Films that contain aluminium and their calculated minimum direct gap, electron affinity and ionisation energy

For 10 films that contain aluminium, the minimum direct gap, electron affinity and ionisation energy given below were obtained from PBE calculations performed with Quantum ESPRESSO. The structures entering these calculations had been optimized with PBEsol.

| crystal | crystal structure | film | minimum direct gap (eV) | electron affinity (eV) | ionisation energy (eV) |
|---|---|---|---|---|---|
| AlCoO3(10-11) | R-3 | 7.9 Å | 0.25 | 5.613 | 5.814 |
| Al2SbAs(11-20) | R3m | 10.5 Å | 0.99 | 4.486 | 4.965 |
| AlP(110) | zinc blende | 7.7 Å | 1.80 | 4.371 | 5.776 |
| Al3Sb2P(110) | – | 13 Å, P at the surface | 0.56 | 4.359 | 4.924 |
| Y3Al3S2O7(11-20) | – | 8 Å, S at the surface | 3.27 | 4.249 | 7.402 |
| AlAs(11-20) | wurtzite | 16.0 Å | 1.65 | 3.813 | 5.303 |
| Sc2AlN3(100) | C2/m | 9.2 Å | 1.12 | 3.225 | 4.055 |
| LaAlH6(11-20) | R-3m | 16.1 Å | 2.75 | 3.123 | 5.383 |
| Al2SiO5(001) | Cmcm | 9.1 Å | 5.35 | 2.699 | 7.914 |
| YAlO3(11-20) | – | 8 Å, O at the surface | 4.03 | 2.411 | 6.440 |

Of all entries, Al2SiO5(001) shows the highest ionisation energy, 7.914 eV, and Sc2AlN3(100) the lowest, 4.055 eV. For most of the crystals, a larger minimum direct gap goes together with a higher ionisation energy. An exception is AlAs(11-20): its minimum direct gap (1.65 eV) is larger than that of AlCoO3(10-11) (0.25 eV), yet its ionisation energy (5.303 eV) is lower than that of AlCoO3(10-11) (5.814 eV). Those 4 crystals that contain oxygen show a mean ionisation energy of 6.893 eV, whereas the others show 5.068 eV.